Density and mean nearest-neighbour distance across crystals of space group P4/nmm

In this section we look at 19 crystals of space group P4/nmm, whose density and mean nearest-neighbour distance were calculated with MACE-MPA-0+D3(BJ) in MACE 0.3.16 and are given in the table below. Unlike the other columns, the mean atomic mass is not calculated but simply read off from the formula.

```
crystal      mean atomic mass (u)  density (g/cm³)  mean nearest-neighbour distance (Å)
ZrSiSe                       66.1            6.161                                 2.68
YIO                          77.3            5.371                                 2.62
LaBiSe2O                    104.4            7.208                                 2.59
LaCuTeO                      86.5            7.327                                 2.51
LaCuSO                       62.6            6.384                                 2.37
LaCuSeO                      74.4            7.023                                 2.43
SrTiN2                       40.9            4.683                                 2.08
LuIO                        106.0            8.046                                 2.54
BiClO                        86.8            7.759                                 2.58
Na2ScH4ClO4                  16.2            2.020                                 1.41
Na2GaH4ClO4                  18.3            2.503                                 1.40
BaClF                        63.9            4.495                                 2.85
SnPbO2                       89.5            7.601                                 2.28
Bi2S2O                       99.6            7.684                                 2.51
Sb2Se2O                      83.5            6.342                                 2.53
ZnSnO2                       54.0            6.037                                 2.07
NbAsO5                       35.4            4.358                                 1.73
LiBeAs                       30.3            3.679                                 2.40
YInN2                        57.9            7.016                                 2.29
```

The table suggests that the mean nearest-neighbour distance generally follows the mean atomic mass: crystals whose mean atomic mass is higher mostly have a mean nearest-neighbour distance that is larger too. Looking closely, Bi2S2O and BaClF do not fit the pattern. The mean atomic mass is 99.6 u for Bi2S2O and 63.9 u for BaClF, while the mean nearest-neighbour distance is 2.51 Å for Bi2S2O and 2.85 Å for BaClF, so the mean nearest-neighbour distance of Bi2S2O is smaller. Consider LaCuSO 2.37 Å, LaCuSeO 2.43 Å, LaCuTeO 2.51 Å. Here one element moves down its group of the periodic table, and the mean nearest-neighbour distance grows steadily from one member to the next. The mean nearest-neighbour distance is largest for BaClF, where it reaches 2.85 Å, and smallest for Na2GaH4ClO4, where it comes to 1.40 Å.